Using UPET with PET-MAD-S 1.6, we calculated the elastic constant C13 and shear modulus of 16 crystals that contain sulfur. The results are tabulated here. Unlike the other columns, the mean atomic mass comes from the formula alone.

```
crystal     structure  C13 (GPa)  mean atomic mass (u)  shear modulus (GPa)
Zn4SeS3          P3m1         41                  54.6                 32.6
GeSnTeS        P4/mmm          9                  87.8                 29.7
Be5TeS4         I-4m2         62                  30.1                 55.7
WS3            P4/nmm         16                  70.0                 23.6
Cd2Sn2Se3S        R3m         45                  91.4                 24.1
Mg3Hg2S5        I-4m2         51                  63.4                 17.7
Al4P2S3         P-6m2         34                  29.6                 30.8
Zn2HgTe2S        P3m1         32                 103.1                 20.4
AlCuSeS           P-4         62                  50.4                 31.2
Ti3S4          P6_3/m         41                  38.8                 49.8
Ag3SCl             R3         34                  78.2                  8.0
Zn2TeS           P3m1         34                  72.6                 28.0
InAuS2           P3m1         16                  94.0                  9.6
P3Se2S          P-3m1         74                  47.2                 22.5
Be2AlCuS4       I-42m         70                  29.6                 47.4
Sr3SeS2         P-3m1         33                  67.7                 32.7
```

Crystals with a higher mean atomic mass tend to have a lower shear modulus. An exception is GeSnTeS, whose mean atomic mass of 87.8 u exceeds that of Mg3Hg2S5 (63.4 u), yet whose shear modulus (29.7 GPa) is higher than that of Mg3Hg2S5 (17.7 GPa). Likewise, Sr3SeS2 shows a higher mean atomic mass than P3Se2S (67.7 u versus 47.2 u), while its shear modulus (32.7 GPa) is higher than that of P3Se2S (22.5 GPa).